Below are PBEsol values of density of states near the Fermi level and work function for 8 films with (010) faces, all calculated with the unnamed plane-wave code.

| crystal | crystal structure | film | DOS within 0.2 eV of the Fermi level (states/eV per atom) | work function (eV) |
|---|---|---|---|---|
| HfTiN(010) | Cmmm | 11.2 Å | 0.8 | 3.622 |
| Ni3Cu4Ag2(010) | – | 11 Å, Ag at the surface | 0.7 | 4.803 |
| La3Sc2Pt10Si5Ge5(010) | – | 11 Å, Sc at the surface | 0.5 | 4.539 |
| TiNbCN(010) | C2/m | 6.1 Å | 0.5 | 3.785 |
| TiNbO4(010) | Cmmm | 13.5 Å | 0.6 | 4.406 |
| Zr4CN3(010) | C2/m | 6.4 Å | 0.7 | 3.566 |
| Nb4As3P(010) | Cm | 3.4 Å | 1.0 | 4.974 |
| Ta3WMo2(010) | Amm2 | 9.6 Å | 1.1 | 4.030 |

The values of density of states near the Fermi level scatter without a clear dependence on work function.